My calculations with PET-OMAD-S in UPET 0.3.1 gave the Debye temperature and bulk modulus of the 15 crystals that contain molybdenum shown in the table.

\begin{tabular}{lrrr}
\hline
crystal & structure & elastic Debye temperature (K) & bulk modulus (GPa) \\
\hline
WMo & CsCl type & 358.8 & 279 \\
WMo & P4/mmm & 356.4 & 278 \\
NbMo2B6 & R-3m & 767.3 & 272 \\
Ti2MoCN2 & Imm2 & 747.5 & 269 \\
AlRu2Mo & Heusler & 419.0 & 252 \\
NbW2Mo & C2/m & 336.1 & 251 \\
Nb2Ru3MoSi3 & Amm2 & 484.2 & 237 \\
GaMo6Sb & Pm-3 & 462.3 & 231 \\
MgMoN2 & P-6m2 & 610.4 & 222 \\
NbVMo2 & P2/m & 342.8 & 208 \\
NbMo & CsCl type & 321.6 & 201 \\
Mo2Si3Ge & Aem2 & 633.9 & 194 \\
TiMoSi2Ge2 & C2 & 537.2 & 153 \\
ZrTiMo2Si4 & Pmm2 & 446.1 & 151 \\
TaNbMo2As8 & P1 & 390.1 & 136 \\
\hline
\end{tabular}

I could not find any clear relation between the bulk modulus and the Debye temperature in this table. If I only take the 3 crystals that contain tungsten, the mean bulk modulus is 269 GPa. The other crystals give a mean of 210 GPa.